## Calculated maximum atomic spin moment, formation energy and volume per atom of crystals of space group R-3m

The table lists the maximum atomic spin moment, formation energy and volume per atom of 10 crystals of space group R-3m, calculated with PBEsol in VASP. Unlike the other values, the mean atomic mass was not calculated but taken from the formula.

| crystal | max. spin moment of an atom (μB) | mean atomic mass (u) | formation energy (eV/atom) | volume per atom (Å³) |
|---|---|---|---|---|
| Ti4FeCoIr2 | 1.2 | 86 | -0.675 | 13.76 |
| CoNi3Pd4 | 2.0 | 83 | 0.084 | 12.72 |
| NiCu2Ag | 0.2 | 73 | 0.122 | 12.55 |
| ErNbC2 | 2.7 | 71 | -0.473 | 12.45 |
| Ca3Mn2O8 | 1.6 | 28 | -2.344 | 12.23 |
| Na2TaMn3O8 | 3.7 | 37 | -1.948 | 11.84 |
| Fe6Si | 2.3 | 52 | -0.216 | 10.74 |
| Fe2NF | 1.4 | 36 | -0.589 | 10.27 |
| ZrCoN2 | 0.8 | 45 | -0.855 | 9.77 |
| LiCrO2 | 2.8 | 23 | -2.108 | 8.68 |

Of the crystals listed, Ti4FeCoIr2 has the largest volume per atom, at 13.76 Å³, and LiCrO2 the smallest, at 8.68 Å³. The volume per atom and the mean atomic mass tend to rise together, with a larger volume per atom usually accompanied by a higher mean atomic mass. One departure from this is found for Ca3Mn2O8 compared with ZrCoN2. The volume per atom is larger for Ca3Mn2O8 (12.23 Å³ against 9.77 Å³), but the mean atomic mass is lower (28 u against 45 u).